### Table of distance to the site's neighbours and change in volume per atom for point defects in crystals that contain lead

The table below lists distance to the site's neighbours and change in volume per atom for 12 point defects in crystals that contain lead, calculated with PBEsol in VASP.

```
crystal    crystal structure                                         defect  mean distance to neighbours (Å)  change in volume (%)
NbPbS2              P6_3/mmc                                         25% Se                             2.57                  2.85
ZrTiPb2O6               I4mm                      F-doped, cell of 30 atoms                             2.22                  0.93
PbSe                  I4/mmm  25% Au, +1% biaxial strain in the (001) plane                             2.96                 -5.39
Si5PbC6                   Cm                     Ga-doped, cell of 24 atoms                             2.03                  1.25
GePbTeS                  R3m                     Bi-doped, cell of 28 atoms                             2.79                 -0.36
PbCl2                   Pnma                     Sn-doped, cell of 24 atoms                             2.93                 -0.15
Ca3PbO                 Pm-3m                      F-doped, cell of 35 atoms                             2.51                  1.00
Pb2TeSe                 R-3m                     Al-doped, cell of 28 atoms                             2.81                 -2.32
Au2Pb            cubic Laves                                       12.5% Bi                             3.33                  0.00
PbTiO3                  P4mm                                       5.56% Cl                             2.40                  6.76
SnPb4S5               I4/mmm                                       12.5% Bi                             2.92                  0.08
Sc5Pb3              P6_3/mcm                     Sb-doped, cell of 32 atoms                             3.14                 -0.52
```

- Change in volume per atom and distance to the site's neighbours tend to move in opposite directions: where change in volume per atom is larger, distance to the site's neighbours is usually smaller.
- Compare Au2Pb with 12.5% Bi and Al-doped Pb2TeSe: Au2Pb with 12.5% Bi has the larger change in volume per atom (0.00 %, -2.32 %), yet its distance to the site's neighbours of 3.33 Å is larger than that of Al-doped Pb2TeSe, 2.81 Å.
- At the top of the change in volume per atom range is PbTiO3 with 5.56% Cl with 6.76 %. At the bottom is PbSe with 25% Au with -5.39 %.
- Of the crystals, 3 contain oxygen. Their change in volume per atom averages 2.90 %, against -0.51 % for the remainder.